## Point defects in crystals that contain zinc compared by maximum shift of a host atom, gap between filled and empty levels and defect formation energy

Below are 16 point defects in crystals that contain zinc with their maximum shift of a host atom, gap between filled and empty levels and defect formation energy, as calculated using VASP with PBE.

```
crystal     crystal structure                                                                         defect  max. shift of a host atom (Å)  gap between filled and empty levels (eV)  defect formation energy (eV)
MgZn2SeS2                P3m1    Mg interstitial, +1.5% biaxial strain in the (0001) plane, cell of 25 atoms                           2.50                                      0.13                         1.498
ZnCdW2O8                   P2                                      O vacancy (site 2 of 4), cell of 23 atoms                           0.91                                      1.45                         4.043
ZnCdC2O6                  R-3                                               C interstitial, cell of 41 atoms                           0.90                                      2.00                         4.068
ZnHgTeSe                 Pmm2          Te vacancy, +0.5% biaxial strain in the (100) plane, cell of 31 atoms                           0.84                                      0.46                         1.252
Cu2ZnSnSe4              I-42m                                               O interstitial, cell of 33 atoms                           0.47                                      0.00                        -0.095
ZnTe                    I-4m2     Te-on-Zn antisite, −1% biaxial strain in the (001) plane, cell of 32 atoms                           0.43                                      0.79                         1.708
Mg5Zn2O7                 C2/m                                               H interstitial, cell of 43 atoms                           0.35                                      0.00                         2.854
MgZnO2                   Cmmm                                                   Mg vacancy, cell of 31 atoms                           0.30                                      0.00                         7.989
ZnIn2O4                spinel                                                   In vacancy, cell of 27 atoms                           0.22                                      0.00                         7.668
Zn2Ni3O8               P6_3mc                                              Zn interstitial, cell of 27 atoms                           0.16                                      0.00                        -1.739
MgZnSi2N4                  Pc                                      N vacancy (site 4 of 4), cell of 31 atoms                           0.13                                      0.37                         5.051
Zn4TeSe3                P-43m                                            Se-on-Te antisite, cell of 32 atoms                           0.13                                      0.94                        -0.597
Zn2SeS                  P-4m2                                              Zn interstitial, cell of 33 atoms                           0.12                                      0.00                         3.109
Zn3SeS2                    Cm  S-on-Se antisite, +1.2% biaxial strain in the (11-20) plane, cell of 24 atoms                           0.09                                      1.38                        -0.197
Mg3Zn2CdO6               P3m1                              Mg-on-Zn antisite (site 1 of 2), cell of 36 atoms                           0.04                                      0.96                        -2.431
MgZn2O3                Cmc2_1                                            Zn-on-Mg antisite, cell of 24 atoms                           0.03                                      1.23                         2.444
```

The highest defect formation energy in the table belongs to the Mg vacancy in MgZnO2 (7.989 eV), the lowest to the Mg-on-Zn antisite in Mg3Zn2CdO6 (-2.431 eV). Defect formation energy and maximum shift of a host atom do not appear to be related in any clear way here.

Defect energies here are for neutral defects, with atoms exchanged with the pure elements.